## Comparing crystals that contain zinc by band gaps

Using GPAW and r2SCAN, we calculated the band gaps for 13 crystals that contain zinc, and the table shows the results. For the geometry, an earlier relaxation with PBE was used. One property here is not a result of the calculations at all: the mean atomic mass follows from the formula alone.

| crystal | band gap (eV) | mean atomic mass (u) |
|---|---|---|
| TiZn (CsCl type) | 0.00 | 56.62 |
| ZnCd (WC type) | 0.00 | 88.89 |
| ZnNi (P4/mmm) | 0.00 | 62.04 |
| Mn3Zn2Tl (P4/mmm) | 0.00 | 83.33 |
| CeYZn2Cu2P4 (Pm) | 0.00 | 61.08 |
| K4ZnBiAs (R3m) | 0.85 | 72.24 |
| Zn3Cd3Te2Se2S2 (Pm) | 0.96 | 84.22 |
| MgZnO2 (R3m) | 2.13 | 30.42 |
| MgZnO2 (P-4m2) | 2.42 | 30.42 |
| ZnS (P6_3mc) | 2.59 | 48.72 |
| SrLaTaZnO6 (F-43m) | 3.21 | 56.89 |
| Mg4ZnO5 (I4/m) | 3.88 | 24.26 |
| MgZnAl4O8 (F-43m) | 5.01 | 23.26 |

With 56.62 u and 56.89 u, TiZn and SrLaTaZnO6 are almost twins in mean atomic mass. Their band gap is another matter: 0.00 eV for TiZn, 3.21 eV for SrLaTaZnO6. The band gap generally moves against the mean atomic mass. Crystals with a higher mean atomic mass mostly show a smaller band gap, even if not all of them do. Not every crystal fits. Zn3Cd3Te2Se2S2 has a mean atomic mass of 84.22 u and TiZn one of 56.62 u, so the mean atomic mass of Zn3Cd3Te2Se2S2 is higher. Yet the band gap of Zn3Cd3Te2Se2S2 is larger: 0.96 eV against 0.00 eV. SrLaTaZnO6 and MgZnO2 (R3m) break the pattern too: SrLaTaZnO6 has the higher mean atomic mass (56.89 u against 30.42 u), yet its band gap is larger than that of MgZnO2 (R3m) (3.21 eV against 2.13 eV). Split the table in two. The 5 crystals that contain oxygen average 3.33 eV in band gap, the others 0.55 eV.